# Density, lattice parameter a and minimum direct gap across crystals of space group P6_3/mmc, computed values

The values in the table are computed ones: the density, lattice parameter a and minimum direct gap of 6 crystals of space group P6_3/mmc, from HSE06 runs in the unnamed code. We list the mean atomic mass as well, but it is fixed by the formula and not computed in these runs.

| crystal | mean atomic mass (u) | density (g/cm³) | a (Å) | minimum direct gap (eV) |
|---|---|---|---|---|
| AlAgO2 | 41.71 | 6.3 | 2.89 | 4.2 |
| ScAuO2 | 68.48 | 8.2 | 3.25 | 3.0 |
| Mg3N2 | 20.19 | 2.7 | 3.45 | 2.5 |
| LiNbO2 | 32.96 | 5.8 | 2.89 | 2.5 |
| ScInS2 | 55.97 | 4.1 | 3.74 | 2.2 |
| Si | 28.09 | 2.3 | 3.83 | 1.7 |

In the minimum direct gap column the two ends are AlAgO2 and Si: AlAgO2 has the largest minimum direct gap with 4.2 eV, and Si the smallest minimum direct gap with 1.7 eV. The density and the minimum direct gap broadly move together here. Where the density is higher, the minimum direct gap is mostly larger too. Compare ScAuO2 with AlAgO2. Although ScAuO2 has a higher density (8.2 g/cm³ versus 6.3 g/cm³), its minimum direct gap is smaller (3.0 eV versus 4.2 eV). If we split the table into the 3 crystals that contain oxygen and the rest, the mean minimum direct gap comes out at 3.2 eV and 2.1 eV respectively.